### Table: electron affinity and ionisation energy of films that contain tin

This table covers 9 films that contain tin. It shows electron affinity and ionisation energy. These were computed with PBE, using CP2K. The crystal structures were relaxed beforehand with PBEsol.

```
crystal,crystal structure,film,electron affinity (eV),ionisation energy (eV)
HfSnO4(010),P2_1/c,7.2 Å,5.34,7.7
SnS2(001),Fd-3m,10.4 Å,5.14,6.0
Sn3N4(0001),P6_3/m,6.9 Å,5.10,5.3
OsSnS(100),Pmn2_1,6.1 Å,4.19,4.3
Ge4SnTe3Se2(010),Cm,6.2 Å,4.17,4.6
GeSnTeSe(010),Cm,4.2 Å,3.82,4.5
SnPb4Se5(100),I4/mmm,8.6 Å,3.71,4.5
Si2Ge3Sn(010),Imm2,"12.1 Å, H-capped",3.56,4.2
SiGe4Sn(010),Imm2,"8.2 Å, H-capped",3.55,4.4
```

- HfSnO4(010) has the highest ionisation energy, at 7.7 eV. Si2Ge3Sn(010) has the lowest, at 4.2 eV.
- Compare ionisation energy and electron affinity. In most cases, the crystal with the higher ionisation energy also has the larger electron affinity.
- Compare SnPb4Se5(100) with OsSnS(100). SnPb4Se5(100) has the higher ionisation energy: 4.5 eV against 4.3 eV. Its electron affinity is smaller, though: 3.71 eV against 4.19 eV.
- 4 crystals here contain germanium. Their mean ionisation energy is 4.4 eV. For the others, it is 5.6 eV.